**Calculated elastic constant C11, mean nearest-neighbour distance and elastic constant C33 for crystals of space group R3m**

Calculated data: elastic constant C11, mean nearest-neighbour distance and elastic constant C33 of 9 crystals of space group R3m. Method: PET-OMat-S+D3(BJ). Program: UPET 0.3.1. The mean atomic mass is not a calculated result. It follows from the formula.

```
crystal     C11 (GPa)  mean nearest-neighbour distance (Å)  C33 (GPa)  mean atomic mass (u)
Si7SnC8         434.2                               1.8905      516.6                  25.7
HfSiC2          283.6                               1.9685      362.4                  57.6
Mo2TeSeS2       180.4                               2.4794       57.3                  77.1
Al6GaSbAs6      122.8                               2.4662      136.5                  57.4
ZnCd3SeS3        90.1                               2.4363       98.2                  72.2
Cd5TeSe2S2       69.1                               2.6093       80.2                  91.2
Cd4Te2SeS        66.2                               2.6694       73.7                 102.0
Cd2AsBr          63.8                               2.6450       32.5                  94.9
K4PbCS           20.7                               2.8101       17.7                  58.2
```

There is a tendency here. Crystals with a larger mean nearest-neighbour distance usually have a lower elastic constant C33. Compare Al6GaSbAs6 with ZnCd3SeS3. Al6GaSbAs6 has the larger mean nearest-neighbour distance (2.4662 Å against 2.4363 Å), but its elastic constant C33 is higher (136.5 GPa against 98.2 GPa). Mean elastic constant C33: 298.9 GPa for the 3 crystals that contain carbon, 79.7 GPa for the rest.